The table lists the Poisson's ratio and lattice parameter a of 9 crystals of the CsCl type that contain nickel, calculated with PBEsol in VASP.

| crystal | Poisson's ratio | a (Å) |
|---|---|---|
| NiGe | 0.4492 | 2.93 |
| NiCu | 0.3950 | 2.79 |
| NiB | 0.3753 | 2.49 |
| GaNi | 0.3742 | 2.87 |
| MnNi | 0.3685 | 2.87 |
| InNi | 0.3528 | 3.10 |
| ScNi | 0.3156 | 3.12 |
| AlNi | 0.3015 | 2.86 |
| BeNi | 0.2833 | 2.58 |

In this table, the Poisson's ratio does not follow the lattice parameter a in any clear way.